**Mean nearest-neighbour distance, density and formation energy in crystals that contain titanium**

The table holds calculated mean nearest-neighbour distance, density and formation energy. It covers 17 crystals that contain titanium. The calculations used PET-OMat-S in UPET. Mean atomic mass comes from the chemical formula alone, not from the calculations.

\begin{tabular}{lrrrrr}
\hline
crystal & structure & mean nearest-neighbour distance (Å) & mean atomic mass (u) & density (g/cm³) & formation energy (eV/atom) \\
\hline
TiCu2AgW & I4mm & 2.71 & 93.33 & 10.52 & 0.223 \\
TiMn5Sn2 & Amm2 & 2.53 & 70.00 & 7.98 & -0.021 \\
Ti3Cu & Pm-3n & 2.57 & 51.79 & 5.53 & -0.053 \\
TiInFeCo & F-43m & 2.63 & 69.37 & 8.27 & -0.170 \\
Ti2TaCo8W & P3m1 & 2.46 & 77.67 & 10.54 & -0.203 \\
TiTaNb2Ir8 & R3m & 2.67 & 162.70 & 16.55 & -0.284 \\
Ti2V2SiGe & P4mm & 2.57 & 49.72 & 5.55 & -0.615 \\
TiNb5C5 & Cm & 2.14 & 52.04 & 7.07 & -0.652 \\
Ti2Co2SiGe & P-6 & 2.42 & 52.39 & 6.51 & -0.692 \\
Ti2Ni2SiGe & Pmn2\_1 & 2.42 & 52.31 & 6.39 & -0.741 \\
Hf3Ti3Al2C4 & P-3m1 & 2.31 & 65.09 & 7.65 & -0.796 \\
Ti3N & P6\_322 & 2.08 & 39.40 & 4.73 & -1.013 \\
TiNb6N7 & R-3m & 2.20 & 50.24 & 7.70 & -1.028 \\
Zr2TiSnS8 & C2/m & 2.51 & 50.46 & 3.61 & -1.138 \\
Ti2NiS4 & C2/m & 2.38 & 40.38 & 4.18 & -1.143 \\
Ti2MoN3 & P-3m1 & 2.13 & 38.95 & 6.64 & -1.253 \\
Y3TiN4 & Cmmm & 2.30 & 46.33 & 5.80 & -1.681 \\
\hline
\end{tabular}

TiCu2AgW has the highest formation energy in the table, 0.223 eV/atom. Y3TiN4 has the lowest formation energy, −1.681 eV/atom. As a rule, the mean atomic mass is higher where the formation energy is higher. The rule is not strict. Compare Ti3Cu and Hf3Ti3Al2C4. The formation energy of Ti3Cu is higher: −0.053 eV/atom against −0.796 eV/atom. But its mean atomic mass is lower: 51.79 u against 65.09 u.